For 8 crystals of space group C2/m, the density, minimum direct gap and mean nearest-neighbour distance were calculated with PBE using VASP, and the results are given below.

| crystal | density (g/cm³) | minimum direct gap (eV) | mean nearest-neighbour distance (Å) |
|---|---|---|---|
| MgBe2Pb2S5 | 4.16 | 1.1 | 2.2917 |
| LaNbPb2O6 | 7.77 | 2.1 | 2.1449 |
| NaLaSn2O6 | 4.53 | 2.4 | 2.0760 |
| YAl3O6 | 3.78 | 4.5 | 1.8453 |
| Sr2NiTeO6 | 4.94 | 0.9 | 2.0438 |
| Y4AsClO4 | 4.81 | 0.4 | 2.3756 |
| Sr2MgB2O6 | 4.09 | 4.6 | 1.6741 |
| Sr2LaTaN4 | 7.17 | 0.7 | 2.3041 |

The calculated minimum direct gap was largest for Sr2MgB2O6 (4.6 eV) and smallest for Y4AsClO4 (0.4 eV). Minimum direct gap and mean nearest-neighbour distance tended to move in opposite directions: where the minimum direct gap was larger, the mean nearest-neighbour distance was mostly smaller. One exception was LaNbPb2O6: its minimum direct gap was larger than that of Sr2NiTeO6 (2.1 eV against 0.9 eV), yet its mean nearest-neighbour distance was larger (2.1449 Å against 2.0438 Å). Volumes from PBE are usually slightly larger than measured ones, which makes the densities slightly too low.